## Volume per atom and density of states near the Fermi level calculated for crystals that contain nickel

Using VASP 6.6.1, we computed the volume per atom and density of states near the Fermi level of 15 crystals that contain nickel at the r2SCAN level. The results are listed in the table.

```
crystal	structure	volume per atom (Å³)	DOS within 0.2 eV of the Fermi level (states/eV per atom)
Ti3NiRh2	P-3m1	14.4	1.11
Ni3Ru7	Amm2	12.7	1.05
NiO	CsCl type	8.7	1.02
Ni6SbS2	I4mm	13.1	0.75
NiSnN2	P3m1	12.8	0.55
CoNiAu2Sn4	C2/m	19.4	0.48
Lu2NiIr	Heusler	18.2	0.48
HfCoNiSi2	P4/nmm	13.2	0.47
Fe2CoNi3Pt2	Pmmm	12.3	0.41
YAl2Ni	Cmcm	17.7	0.40
AlNi	CsCl type	11.7	0.40
TiNiSi2	Pmn2_1	12.8	0.34
Ni3RuSiGe3	Pm	13.3	0.26
NiIr2Si6	I4/mmm	14.5	0.25
CoNiSi4	R-3m	12.6	0.17
```

The density of states near the Fermi level and the volume per atom vary largely independently of one another in the present data. The volume per atom ranges from 8.7 Å³ for NiO to 19.4 Å³ for CoNiAu2Sn4.

It should be kept in mind that such calculations do not establish whether every one of these crystals can be synthesised, and several exist only on paper.